This table holds net spin moment per atom and mean nearest-neighbour distance of 7 crystals of space group C2/m, each computed with r2SCAN using the unnamed code.

```
crystal     net moment per atom (μB)  mean nearest-neighbour distance (Å)
GdGaO3                          1.40                                2.023
NbCo4Mo                         0.86                                2.542
Na2CoSnO4                       0.38                                2.157
Sr4MnPdO6                       0.33                                2.149
CuCrO2                          0.00                                1.875
Cu2Ag2TeO6                      0.00                                1.987
Na2Cu2TeO6                      0.00                                2.008
```

Where the net spin moment per atom is larger, the mean nearest-neighbour distance is larger in most cases. Not every pair follows this. For GdGaO3 the net spin moment per atom is 1.40 μB, for Na2CoSnO4 it is 0.38 μB, yet the mean nearest-neighbour distance of GdGaO3, at 2.023 Å, is smaller than the 2.157 Å of Na2CoSnO4. The mean nearest-neighbour distance spans 1.875 Å (CuCrO2) to 2.542 Å (NbCo4Mo).